This table contains 18 crystals that contain hafnium. Their minimum direct gaps were computed in GPAW 26.7.0 with HSE06@PBE. Relaxation of the crystal structures was carried out earlier with r2SCAN. The mean atomic mass is included for reference and follows from the formula rather than from the calculations.

```
crystal	structure	minimum direct gap (eV)	mean atomic mass (u)
ZrHfSe4	P2_1/m	1.54	98
BaHf2PbO6	P4/mmm	4.86	80
HfSO	P2_13	4.86	76
BaZrHfPbO6	Pmmm	4.82	71
HfO2	C2/m	7.15	70
HfO2	Pnma	5.18	70
HfWO5	Pm	3.33	63
ZrHf3O8	P-4m2	6.44	63
SrHfO3	Cmcm	5.81	63
ZrHfSn2O6	Pmm2	2.82	60
HfSnO4	P2_1/c	4.40	60
HfZnO3	R3c	5.40	58
ZrHfO4	Cmmm	5.59	56
HfGeO4	P-4m2	2.73	53
Hf3Si3N8	C2	3.08	52
HfSiSn2O8	Pmmm	3.55	48
HfSiO4	I4_1/amd	7.88	45
HfSi7C8	Pm	2.79	29
```

Of all entries, HfSiO4 has the largest minimum direct gap, at 7.88 eV, while ZrHfSe4 has the smallest, at 1.54 eV. The mean atomic mass does not follow the minimum direct gap in any clear way here. The 15 crystals that contain oxygen have a mean minimum direct gap of 4.99 eV. For the others, the mean is 2.47 eV. Although ZrHfSn2O6 and HfSi7C8 have almost equal minimum direct gaps (2.82 eV and 2.79 eV), their mean atomic masses are clearly different, at 60 u and 29 u.